Below are 10 crystals of two elements with their Debye temperature, elastic constant C33, mean nearest-neighbour distance and bulk modulus. All values were calculated in UPET at the PET-OMat-S level.

| crystal | structure | elastic Debye temperature (K) | C33 (GPa) | mean nearest-neighbour distance (Å) | bulk modulus (GPa) |
|---|---|---|---|---|---|
| CaLi2 | P6_3/mmc | 210 | 20.97 | 3.2517 | 12.98 |
| PrY | R-3m | 183 | 62.48 | 3.6186 | 33.95 |
| Si5Sn2 | R3m | 379 | 134.90 | 2.4384 | 64.54 |
| MnPt4 | I4/mmm | 252 | 215.20 | 2.7278 | 163.46 |
| Co3Ag | P-6m2 | 350 | 244.15 | 2.4832 | 150.98 |
| CrFe3 | R-3m | 418 | 283.42 | 2.4674 | 99.15 |
| Mo3N2 | R3m | 404 | 394.84 | 2.1553 | 296.74 |
| NbMo3 | P4/mmm | 403 | 400.04 | 2.7692 | 230.58 |
| ZrB2 | P6/mmm | 910 | 408.79 | 2.0710 | 226.48 |
| SiO2 | rutile | 1130 | 687.71 | 1.7737 | 265.51 |

In crystals whose bulk modulus is higher, the elastic constant C33 is mostly higher. The trend fails for MnPt4 and CrFe3. Although the bulk modulus of MnPt4 is higher (163.46 GPa, against 99.15 GPa), its elastic constant C33 is lower, at 215.20 GPa against 283.42 GPa.